I calculated the net spin moment per atom and formation energy of 12 crystals of space group P-3m1 with PBEsol in GPAW and list the results in the table below. I list the mean atomic mass for reference. It follows from the chemical formula rather than from the calculations.

```
crystal	mean atomic mass (u)	net moment per atom (μB)	formation energy (eV/atom)
Co2W	100.6	0.8	0.2889
NbMnP2	52.4	0.4	-0.8041
Co6Ag	65.9	1.4	0.1579
YTi2Si2	48.2	0.3	-0.4315
FePd	81.1	1.6	0.0556
Co3Pt2	113.4	1.1	0.0772
MnCo6	58.4	1.0	0.0088
Mn3Ga2Co6Sn	64.7	1.1	-0.1777
MnNi9Pt2	81.1	0.8	-0.0575
Cs2HfVBr6	97.5	0.1	-1.4155
VMnP2	42.0	0.3	-0.7294
CeLu2H9	41.6	0.1	-0.5695
```

Crystals with a larger net spin moment per atom tend to have a higher formation energy as well. An exception is found for FePd and Co2W: the net spin moment per atom of FePd is larger (1.6 μB against 0.8 μB), yet its formation energy is lower (0.0556 eV/atom against 0.2889 eV/atom).